The following table gives the Debye temperature and mean nearest-neighbour distance for 13 crystals that contain oxygen. These values come from MACE-MPA-0 calculations carried out in MACE.

```
crystal                    elastic Debye temperature (K)  mean nearest-neighbour distance (Å)
MgScGaO4 (R3m)                                       576                                1.992
BaSr5O6 (P-62m)                                      348                                2.570
Ba2SrPbO (P4/mmm)                                    206                                2.919
LiTiSnBiO6 (R3)                                      408                                2.048
Ca3CdC4O12 (P-1)                                     445                                1.509
LaCuPO (R-3m)                                        363                                2.367
LuGaO3 (cubic perovskite)                            478                                2.057
GaBiO3 (C2/m)                                        283                                1.958
HfVO4 (I4_1md)                                       523                                1.955
SiGe2SnO8 (Pm)                                       718                                1.880
In2CuO4 (spinel)                                     358                                2.098
HfGeO4 (Pc)                                          484                                1.879
GaInBi2O6 (R3)                                       313                                2.124
```

The mean nearest-neighbour distance mostly decreases as the Debye temperature increases. MgScGaO4 departs from this trend. Its Debye temperature is higher than that of Ca3CdC4O12 (576 K against 445 K), yet its mean nearest-neighbour distance is larger (1.992 Å against 1.509 Å). The mean nearest-neighbour distance spans from 1.509 Å for Ca3CdC4O12 to 2.919 Å for Ba2SrPbO.